### Table of formation energy and volume per atom for crystals that contain phosphorus

This table holds 10 crystals that contain phosphorus. Each row gives the formation energy and volume per atom, calculated with LDA in CP2K.

| crystal | formation energy (eV/atom) | volume per atom (Å³) |
|---|---|---|
| P3N5 (Imm2) | -0.660 | 9.1 |
| B2PN (C2/m) | -0.382 | 11.9 |
| Al2PN (Pmn2_1) | -0.937 | 14.2 |
| AlGaPN (Pmn2_1) | -0.598 | 14.8 |
| Al2Ga4P3N3 (P3m1) | -0.507 | 15.1 |
| BP (P6_3/mmc) | 0.007 | 15.4 |
| CuPS (Pnma) | -0.346 | 16.6 |
| InB2P3 (Cmcm) | 0.321 | 17.9 |
| Sn3P2N2 (P2_1/m) | 0.189 | 20.6 |
| GaIn3As2P2 (Pmm2) | -0.234 | 24.8 |

At the top of the formation energy scale stands InB2P3, with 0.321 eV/atom. At the bottom stands Al2PN, with -0.937 eV/atom. Crystals with a larger volume per atom mostly have a higher formation energy as well. B2PN has a volume per atom of 11.9 Å³ and a formation energy of -0.382 eV/atom. AlGaPN has a larger volume per atom, 14.8 Å³. Its formation energy, -0.598 eV/atom, is nonetheless lower. This pair goes against the trend. The mean formation energy is -0.681 eV/atom for the 3 crystals that contain aluminium and -0.158 eV/atom for all others. The volume per atom of Al2Ga4P3N3 is 15.1 Å³. The volume per atom of BP is 15.4 Å³, nearly the same. Yet the formation energy is -0.507 eV/atom for Al2Ga4P3N3 and 0.007 eV/atom for BP.